I calculated the lattice parameter c, minimum optical phonon frequency and volume per atom of 8 crystals of space group Pmm2 that contain sulfur with GFN1-xTB, using tblite, and put the results in the table below.

| crystal | c (Å) | min. optical phonon at Γ (cm⁻¹) | volume per atom (Å³) |
|---|---|---|---|
| ZrTaW2S8 | 5.728 | 20.15 | 17.83 |
| TiW2MoS8 | 5.588 | 20.97 | 17.12 |
| NbW2MoS8 | 5.574 | 20.35 | 16.99 |
| W2SeS3 | 5.567 | 22.96 | 17.46 |
| TaW2MoS8 | 5.564 | 20.83 | 16.98 |
| VWMo2S8 | 5.548 | 18.26 | 16.79 |
| TaW3S8 | 5.533 | 20.88 | 16.84 |
| VW3S8 | 5.481 | 20.09 | 16.52 |

- Of all the entries, ZrTaW2S8 comes out with the largest lattice parameter c (5.728 Å), while the smallest lattice parameter c belongs to VW3S8 (5.481 Å).
- The volume per atom and the lattice parameter c follow each other fairly well: a larger volume per atom mostly means a larger lattice parameter c, with some exceptions.
- It doesn't hold for every pair. For W2SeS3 I get a volume per atom of 17.46 Å³ and a lattice parameter c of 5.567 Å, for TiW2MoS8 a volume per atom of 17.12 Å³ and a lattice parameter c of 5.588 Å, so W2SeS3 has the larger volume per atom but its lattice parameter c is smaller.